Computed change in volume per atom, density of states near the Fermi level and distance to the site's neighbours for a set of point defects in crystals that contain rhodium

The change in volume per atom, density of states near the Fermi level and distance to the site's neighbours in this table belong to 9 point defects in crystals that contain rhodium and result from calculations with r2SCAN in the unnamed code.

| crystal | crystal structure | defect | change in volume (%) | DOS within 0.4 eV of the Fermi level (states/eV per atom) | mean distance to neighbours (Å) |
|---|---|---|---|---|---|
| CuRh2Si | Heusler | Zn-doped, cell of 32 atoms | 0.293 | 0.4 | 2.52 |
| AlRh | CsCl type | 25% Pt | 2.412 | 0.4 | 2.60 |
| MnAl2FeRh4 | P4/mmm | Zn-doped, cell of 32 atoms | 0.189 | 0.2 | 2.62 |
| CoRh | WC type | 12.5% Ni, +2% biaxial strain in the (0001) plane | −0.188 | 0.8 | 2.62 |
| Rh | fcc | 12.5% V | −0.993 | 1.0 | 2.68 |
| InRh | CsCl type | 25% Ni | −1.405 | 0.5 | 2.76 |
| Rh2Sn | Pnma | 12.5% In | −0.136 | 0.7 | 2.76 |
| ThGaRh | P-62m | 16.7% Zr | −2.678 | 0.6 | 3.04 |
| RhSn2 | I4/mcm | Ga-doped, cell of 24 atoms | −1.280 | 0.4 | 3.19 |

- The distance to the site's neighbours and the change in volume per atom mostly move in opposite directions: where the distance to the site's neighbours is larger, the change in volume per atom is usually smaller.
- Rh2Sn with 12.5% In and Rh with 12.5% V go against the tendency. The distance to the site's neighbours of Rh2Sn with 12.5% In is larger (2.76 Å, compared with 2.68 Å), and still its change in volume per atom is larger: −0.136 % compared with −0.993 %.
- The change in volume per atom ranges from −2.678 % for ThGaRh with 16.7% Zr up to 2.412 % for AlRh with 25% Pt.
- AlRh with 25% Pt and Zn-doped MnAl2FeRh4 have nearly the same distance to the site's neighbours (2.60 Å and 2.62 Å) but clearly different changes in volume per atom: 2.412 % and 0.189 %.